Here we collect 7 crystals that contain lithium. For each one the table gives the band gap and mean nearest-neighbour distance, calculated with r2SCAN using the unnamed plane-wave code.

```
crystal,structure,band gap (eV),mean nearest-neighbour distance (Å)
LiMg,Cmme,0.000,2.9369
Ca2LiPt,R3m,0.000,2.7601
LiGaCo2O4,C2/m,0.000,1.9197
LiMg2O4,Imma,0.000,1.9723
LiLaGa5In,P4/mmm,0.000,2.9717
Na2LiBi3S6,C2/m,1.800,2.8243
Li2Cu2NCl,Immm,2.020,1.9414
```

We do not see any clear link between band gap and mean nearest-neighbour distance for these crystals. The mean nearest-neighbour distance ranges from 1.9197 Å for LiGaCo2O4 up to 2.9717 Å for LiLaGa5In.